The values in this table come from MACE-MPA-0 calculations in MACE and cover the defect formation energy and outward shift of the neighbours of 20 point defects in crystals that contain tin.

```
crystal	crystal structure	defect	defect formation energy (eV)	mean outward shift of neighbours (Å)
SnPb3Se4	Pmn2_1	Pb-on-Se antisite (site 3 of 3), cell of 32 atoms	2.252	0.05
Cd2Sn2Sb3P	C2	Cd vacancy, cell of 31 atoms	1.012	-0.34
Sn3N4	Fd-3m	Sn vacancy (6-fold site), cell of 27 atoms	6.381	0.14
HfSnO4	Cmmm	Sn-on-Hf antisite, cell of 24 atoms	5.697	0.01
SiGe2SnO8	P2	Si-on-Ge antisite (site 1 of 2), cell of 24 atoms	-2.656	-0.08
YAuSn	P6_3mc	Au vacancy, cell of 35 atoms	1.637	-0.09
Si4Ge7Sn	P3m1	Si vacancy (site 3 of 4), cell of 47 atoms	1.480	-0.49
HfSn3O8	P2/m	Hf-on-Sn antisite (site 2 of 2), cell of 24 atoms	-5.410	0.00
CuSn	NiAs type	Sn-on-Cu antisite, cell of 32 atoms	0.823	0.19
ZrHf2SnO8	I-42m	Zr-on-Hf antisite, cell of 24 atoms	0.535	0.03
BaSnO3	Cmmm	Ba vacancy, −1.2% biaxial strain in the (110) plane, cell of 29 atoms	8.141	0.13
Ag3Sn	Pmmn	Ag-on-Sn antisite, cell of 32 atoms	0.025	-0.04
Ge3Sn	P6_3mc	Ge-on-Sn antisite, cell of 32 atoms	-0.054	-0.12
SnPbTe2	R-3m	Pb-on-Te antisite, cell of 28 atoms	1.557	-0.02
SiGeSn2O8	Immm	Si-on-Sn antisite, cell of 24 atoms	-1.935	-0.16
Zr3Sn	Pm-3n	Zr-on-Sn antisite, cell of 32 atoms	0.356	-0.01
SnSiO4	P-42_1m	O vacancy (4-fold site), cell of 23 atoms	4.163	-0.20
Ge5SnN8	Pm	N vacancy (site 7 of 8), cell of 27 atoms	1.780	-0.11
Ba2TaSnO6	P4/mmm	Ba vacancy (site 2 of 3), cell of 39 atoms	1.635	0.03
Si7Sn	P-43m	Sn vacancy, cell of 31 atoms	1.889	-0.43
```

- The outward shift of the neighbours ranges from −0.49 Å for the Si vacancy in Si4Ge7Sn to 0.19 Å for the Sn-on-Cu antisite in CuSn.
- In this table, the defect formation energy and the outward shift of the neighbours show no clear relation.
- For the 5 crystals that contain silicon, the mean outward shift of the neighbours comes to −0.27 Å. The remaining crystals average −0.01 Å.

All defects carry no charge. Their energies assume that atoms are exchanged with the pure elements.